### Longitudinal speed of sound, Debye temperature and lattice parameter a for a set of crystals of space group Pm-3m that contain carbon

This table collects longitudinal speed of sound, Debye temperature and lattice parameter a for 9 crystals of space group Pm-3m that contain carbon, each calculated with PET-MAD-S 1.6 in UPET.

```
crystal  longitudinal speed of sound (km/s)  elastic Debye temperature (K)   a (Å)
TaV3C4                                  7.4                         661.53  4.2553
Zr3TaC4                                 7.2                         615.39  4.6462
Sc3GaC                                  7.5                         595.10  4.4563
Ta3WC4                                  5.8                         481.80  4.4319
Mg3GaC                                  6.3                         455.37  4.3694
Sc3PbC                                  5.4                         409.93  4.5473
Y3PbC                                   4.8                         334.80  4.9125
La3PbC                                  4.0                         249.86  5.2026
La3YC                                   3.3                         192.93  5.3321
```

On the whole, Debye temperature runs against lattice parameter a: where the lattice parameter a is larger, the Debye temperature tends to be lower. Compare Zr3TaC4 with Mg3GaC. Zr3TaC4 has the larger lattice parameter a, 4.6462 Å against 4.3694 Å, and still its Debye temperature of 615.39 K is higher than the 455.37 K of Mg3GaC. Averaged over the 3 crystals that contain tantalum, the lattice parameter a is 4.4445 Å. The remaining crystals average 4.8034 Å. The lattice parameter a is largest for La3YC and smallest for TaV3C4, at 5.3321 Å and 4.2553 Å respectively. Along the series Sc3PbC 4.5473 Å, Y3PbC 4.9125 Å, La3PbC 5.2026 Å, where one element moves down its group, the lattice parameter a rises at each step.